Calculations with LDA in VASP gave the minimum direct gap and volume per atom of the 9 crystals that contain selenium in this table. Only the mean atomic mass is taken from the formula. The calculations do not supply it.

```
crystal     structure  mean atomic mass (u)  minimum direct gap (eV)  volume per atom (Å³)
Mg2SeS           R-3m                  39.9                    2.681                18.250
SrSe        rock salt                  83.3                    2.481                28.860
Li2In2Se3S         C2                  64.1                    1.658                23.965
MgZnSe2        P6_3mc                  61.9                    1.589                23.507
Cd3PbSe4           Cm                 107.5                    1.363                27.411
Cd4SnSeS4       I-4m2                  77.6                    0.788                26.197
GaInSe2         P-3m1                  85.6                    0.358                25.719
Cd6TeSe2S3         Cm                  88.0                    0.235                26.527
Mg6ZnCdSe8       Cmmm                  59.7                    0.192                19.727
```

Crystals with a larger volume per atom mostly have a higher mean atomic mass. SrSe breaks this tendency: its volume per atom is larger than that of Cd6TeSe2S3 (28.860 Å³ against 26.527 Å³), yet its mean atomic mass is lower (83.3 u against 88.0 u). The volume per atom ranges from 18.250 Å³ for Mg2SeS to 28.860 Å³ for SrSe.